## Results for films with (101) faces: work function and density of states near the Fermi level

This table collects calculated work function and density of states near the Fermi level for 11 films with (101) faces. The calculations used LDA and were carried out in VASP 6.6.1. The crystal structures were relaxed with PBEsol before these calculations.

| crystal | crystal structure | film | work function (eV) | DOS within 0.2 eV of the Fermi level (states/eV per atom) |
|---|---|---|---|---|
| Th4AgHg(101) | – | 9 Å, Hg at the surface | 3.75 | 1.39 |
| Th2Ag(101) | – | 9 Å, Ag at the surface | 3.61 | 1.36 |
| Th4ZnCu(101) | – | 9 Å, Zn at the surface | 3.61 | 1.35 |
| Th4CuAu(101) | – | 9 Å, Au at the surface | 3.63 | 1.31 |
| TlNi2TeS(101) | – | 7 Å, Te at the surface | 4.58 | 1.01 |
| NiW(101) | P4/mmm | 10.8 Å | 5.36 | 0.81 |
| CoSn2(101) | I4/mcm | 8.2 Å | 4.56 | 0.69 |
| Cu2GeSe4(101) | I-42m | 9.5 Å | 5.60 | 0.63 |
| HfWO4(101) | P4/mmm | 11.5 Å | 4.14 | 0.57 |
| WSi2(101) | I4/mmm | 14.8 Å | 5.23 | 0.37 |
| CoPtSi4(101) | P4/mmm | 12.8 Å | 5.03 | 0.27 |

The 4 crystals that contain thorium have a mean work function of 3.65 eV, against 4.93 eV for the others. Ranked by density of states near the Fermi level, the crystals largely fall in the reverse order in work function, but the match is not exact. One exception is NiW(101) compared with HfWO4(101). Its density of states near the Fermi level of 0.81 states/eV per atom exceeds the 0.57 states/eV per atom of HfWO4(101), while its work function of 5.36 eV is larger than the 4.14 eV of HfWO4(101).